Values of band gaps across crystals that contain sulfur

We ran r2SCAN calculations in GPAW on 7 crystals that contain sulfur and collected their band gaps in the table below. The crystal structures were relaxed beforehand with PBE, not with the method used for these values. We list the mean atomic mass for reference only, since it comes from the formula and not from the calculations.

```
crystal    structure  mean atomic mass (u)  band gap (eV)
SrAl2S4         Cccm                  38.5          4.405
VCu3Se2S2       Cmm2                  58.0          1.016
LiAuS2          C2/c                  67.0          0.515
Ge2TeS        P4/mmm                  76.2          0.000
CrTlS2           R3m                  80.1          0.000
Cd3Se2S         P3m1                  87.9          0.990
Hf2S        P6_3/mmc                 129.7          0.000
```

There is a rough trend in the table: a higher mean atomic mass mostly comes with a smaller band gap. An exception to watch for is Cd3Se2S. Its mean atomic mass of 87.9 u is above the 76.2 u of Ge2TeS, and still its band gap (0.990 eV) is larger than that of Ge2TeS (0.000 eV).